Density and formation energy of crystals of three elements

This table holds calculated density and formation energy for 9 crystals of three elements. The method was optB88-vdW, and the program was SIESTA. The mean atomic masses are fixed by the formulas and were not calculated.

| crystal | structure | density (g/cm³) | formation energy (eV/atom) | mean atomic mass (u) |
|---|---|---|---|---|
| LiSi2N3 | Cmc2_1 | 2.916 | -1.4104 | 18 |
| VMoO5 | I4mm | 3.236 | -2.2325 | 32 |
| Zr2TiO6 | C222 | 2.574 | -3.3326 | 36 |
| Rb5Br2Cl3 | Immm | 3.050 | -2.2859 | 69 |
| NiIrSi2 | Pmn2_1 | 9.234 | -0.5435 | 77 |
| In4SbAs3 | P3m1 | 5.279 | -0.1869 | 101 |
| ReSnSe4 | P2/m | 6.999 | -0.1900 | 103 |
| InAg9Sn2 | P-6m2 | 9.158 | 0.0906 | 110 |
| GePb4C3 | Cm | 8.999 | 0.7832 | 117 |

A higher density tends to go with a higher formation energy, though not without exceptions. An exception is NiIrSi2. Its density, 9.234 g/cm³, is higher than that of In4SbAs3, 5.279 g/cm³, but its formation energy, -0.5435 eV/atom, is lower than the -0.1869 eV/atom of In4SbAs3.